# Calculated band gap, volume per atom and formation energy for crystals of two elements

Below are band gap, volume per atom and formation energy of 9 crystals of two elements. All values come from rev-vdW-DF2 calculations in Quantum ESPRESSO 7.5.

```
crystal	band gap (eV)	volume per atom (Å³)	formation energy (eV/atom)
Ge3Cl8 (P2_1/c)	1.51	24.3	-0.8717
BeS (NiAs type)	1.52	12.3	-0.7333
SiSe2 (CdI2 type)	0.34	21.8	-0.3578
GaTe (rock salt)	0.00	25.3	-0.2386
SnTe2 (P6_3mc)	0.00	31.4	-0.1184
SiTe (Cmc2_1)	0.30	28.3	0.0268
AsP5 (Cm)	0.25	20.1	0.0300
GaSb (rock salt)	0.00	24.0	0.0390
SiC (WC type)	0.00	9.2	1.0178
```

Where the formation energy is higher, the band gap is mostly smaller. The trend does not hold for AsP5 and GaTe. With 0.0300 eV/atom against -0.2386 eV/atom, the formation energy of AsP5 is higher, while its band gap, 0.25 eV against 0.00 eV, is larger.